We calculate the surface energy, electron affinity, band gap and mean nearest-neighbour distance of 9 films with (10-10) faces that contain sulfur with PBE, using GPAW, and collect the results below.

```
crystal               crystal structure    film  surface energy (J/m²)  electron affinity (eV)  band gap (eV)  mean nearest-neighbour distance (Å)
CaMgS2(10-10)                      R-3m   4.5 Å                   0.72                   2.810           2.26                               2.5706
ZnPbSeS(10-10)                   P6_3mc   6.8 Å                   0.09                   3.365           2.03                               2.5131
Mg3Cd3Te2SeS3(10-10)               P31m   6.5 Å                   0.29                   3.817           2.12                               2.5129
ZnS(10-10)                       P6_3mc  16.7 Å                   0.52                   4.021           1.80                               2.3068
NaNbS2(10-10)                  P6_3/mmc   5.9 Å                   1.13                   4.027           0.21                               2.5343
PbS(10-10)                       P6_3mc  14.2 Å                   0.27                   4.226           0.62                               2.8117
GaInS3(10-10)                       R32   3.7 Å                   0.02                   4.518           1.77                               2.3936
CdS(10-10)                     wurtzite  14.6 Å                   0.33                   4.595           1.35                               2.5151
ScInS3(10-10)                  P6_3/mmc   3.6 Å                   0.36                   5.505           0.73                               2.5225
```

The electron affinity ranges from 2.810 eV for CaMgS2(10-10) up to 5.505 eV for ScInS3(10-10). The band gap and the electron affinity mostly move in opposite directions across the table. CdS(10-10) and NaNbS2(10-10) go the other way. CdS(10-10) has the larger band gap, 1.35 eV against 0.21 eV, and still its electron affinity is larger, 4.595 eV against 4.027 eV.